Using GPAW 26.7.0 with PBE0@PBE, we calculated the electron affinity, ionisation energy and band gap of 7 films that contain iodine. The table summarises these values. Before these calculations, the structures were relaxed with a different method, r2SCAN.

```json
[
  {"crystal": "Cs2TeI6(111)", "crystal structure": "Fm-3m", "film": "20.1 Å", "electron affinity (eV)": 3.817, "ionisation energy (eV)": 6.52, "band gap (eV)": 2.7},
  {"crystal": "InI(100)", "crystal structure": "Cmcm", "film": "9.5 Å", "electron affinity (eV)": 2.956, "ionisation energy (eV)": 5.91, "band gap (eV)": 2.9},
  {"crystal": "Ca2PI(11-20)", "crystal structure": "R-3m", "film": "17.2 Å", "electron affinity (eV)": 1.664, "ionisation energy (eV)": 4.67, "band gap (eV)": 3.0},
  {"crystal": "BiSI(010)", "crystal structure": "Pnma", "film": "8.4 Å", "electron affinity (eV)": 3.378, "ionisation energy (eV)": 7.11, "band gap (eV)": 3.7},
  {"crystal": "NaIO4(001)", "crystal structure": "I4_1/a", "film": "5.9 Å", "electron affinity (eV)": 4.525, "ionisation energy (eV)": 9.92, "band gap (eV)": 5.4},
  {"crystal": "CsBaI3(010)", "crystal structure": "Pnma", "film": "5.2 Å", "electron affinity (eV)": 1.732, "ionisation energy (eV)": 7.48, "band gap (eV)": 5.8},
  {"crystal": "Li3ICl2(110)", "crystal structure": "I4/mmm", "film": "8.2 Å", "electron affinity (eV)": 1.006, "ionisation energy (eV)": 7.59, "band gap (eV)": 6.6}
]
```

NaIO4(001) has the highest ionisation energy of the table, 9.92 eV. At the other end is Ca2PI(11-20), with 4.67 eV. Crystals with a higher ionisation energy mostly have a larger band gap as well, although this is a tendency rather than a strict rule. Compare Cs2TeI6(111) with Ca2PI(11-20). Although the ionisation energy of Cs2TeI6(111) (6.52 eV) is higher than that of Ca2PI(11-20) (4.67 eV), the band gap of Cs2TeI6(111) (2.7 eV) is smaller than that of Ca2PI(11-20) (3.0 eV).